## Band gap and maximum zone-centre phonon frequency without LO shift of crystals of space group C2/m that contain oxygen from calculation

The band gap and maximum zone-centre phonon frequency without LO shift in this table belong to 9 crystals of space group C2/m that contain oxygen and result from calculations with PBEsol in the unnamed code.

\begin{tabular}{lrr}
\hline
crystal & band gap (eV) & max. phonon at Γ, no LO shift (cm⁻¹) \\
\hline
V3MoO8 & 0.0 & 691.9 \\
Li2FeCoO4 & 0.0 & 555.6 \\
Cd2Ag3BiO6 & 0.0 & 555.8 \\
AlWO4 & 1.1 & 873.8 \\
Cs2CuAuO2 & 1.2 & 604.4 \\
AgNbO3 & 1.3 & 731.8 \\
MoPb2O5 & 2.7 & 897.8 \\
HfSi3O8 & 3.4 & 876.5 \\
Na2CO3 & 3.9 & 1435.9 \\
\hline
\end{tabular}

The maximum zone-centre phonon frequency without LO shift is 873.8 cm⁻¹ for AlWO4 and 876.5 cm⁻¹ for HfSi3O8, almost equal. The band gap, however, is 1.1 eV for AlWO4 and 3.4 eV for HfSi3O8. In general, a higher maximum zone-centre phonon frequency without LO shift goes with a larger band gap in this table. The tendency breaks for V3MoO8 and Cs2CuAuO2. With 691.9 cm⁻¹ against 604.4 cm⁻¹, the maximum zone-centre phonon frequency without LO shift of V3MoO8 is higher, yet its band gap (0.0 eV) is smaller than that of Cs2CuAuO2 (1.2 eV).